## Table of net spin moment per atom and density of states near the Fermi level for crystals of space group P4/mmm

Each of the 14 crystals of space group P4/mmm in this table comes with its net spin moment per atom and density of states near the Fermi level, as calculated with r2SCAN in GPAW 26.7.0. The structures themselves were not relaxed in these calculations. That step had been done earlier with PBE.

```json
[
  {"crystal": "LiScFe2O4", "net moment per atom (μB)": 0.8, "DOS within 0.2 eV of the Fermi level (states/eV per atom)": 0.266},
  {"crystal": "FePt", "net moment per atom (μB)": 1.8, "DOS within 0.2 eV of the Fermi level (states/eV per atom)": 0.601},
  {"crystal": "Ga2Fe", "net moment per atom (μB)": 0.8, "DOS within 0.2 eV of the Fermi level (states/eV per atom)": 0.288},
  {"crystal": "MnCd2Cu", "net moment per atom (μB)": 1.0, "DOS within 0.2 eV of the Fermi level (states/eV per atom)": 0.381},
  {"crystal": "Al2CoIr", "net moment per atom (μB)": 0.1, "DOS within 0.2 eV of the Fermi level (states/eV per atom)": 0.214},
  {"crystal": "ScTi2AlO6", "net moment per atom (μB)": 0.2, "DOS within 0.2 eV of the Fermi level (states/eV per atom)": 0.461},
  {"crystal": "Fe2PdPt", "net moment per atom (μB)": 1.8, "DOS within 0.2 eV of the Fermi level (states/eV per atom)": 0.607},
  {"crystal": "Fe2CoNi", "net moment per atom (μB)": 2.2, "DOS within 0.2 eV of the Fermi level (states/eV per atom)": 0.946},
  {"crystal": "FeSn2", "net moment per atom (μB)": 0.7, "DOS within 0.2 eV of the Fermi level (states/eV per atom)": 0.241},
  {"crystal": "MnCdTe2", "net moment per atom (μB)": 1.2, "DOS within 0.2 eV of the Fermi level (states/eV per atom)": 0.210},
  {"crystal": "Mn3Zn2Al", "net moment per atom (μB)": 1.6, "DOS within 0.2 eV of the Fermi level (states/eV per atom)": 0.544},
  {"crystal": "Mn4Ni5Pt", "net moment per atom (μB)": 1.9, "DOS within 0.2 eV of the Fermi level (states/eV per atom)": 0.704},
  {"crystal": "Mn4FeNi5", "net moment per atom (μB)": 2.2, "DOS within 0.2 eV of the Fermi level (states/eV per atom)": 0.511},
  {"crystal": "Mn3Zn2Tl", "net moment per atom (μB)": 1.9, "DOS within 0.2 eV of the Fermi level (states/eV per atom)": 0.454}
]
```

The net spin moment per atom generally follows the density of states near the Fermi level. Crystals with a higher density of states near the Fermi level mostly show a larger net spin moment per atom, even if not all of them do. Not every crystal fits. ScTi2AlO6 has a density of states near the Fermi level of 0.461 states/eV per atom and MnCdTe2 one of 0.210 states/eV per atom, so the density of states near the Fermi level of ScTi2AlO6 is higher. Yet the net spin moment per atom of ScTi2AlO6 is smaller: 0.2 μB against 1.2 μB. The comparison of Fe2PdPt with Mn4FeNi5 also goes against the trend. The density of states near the Fermi level of Fe2PdPt is higher (0.607 states/eV per atom versus 0.511 states/eV per atom), while its net spin moment per atom (1.8 μB) is smaller than that of Mn4FeNi5 (2.2 μB). The 3 crystals that contain nickel have a mean density of states near the Fermi level of 0.720 states/eV per atom, compared with 0.388 states/eV per atom for the rest.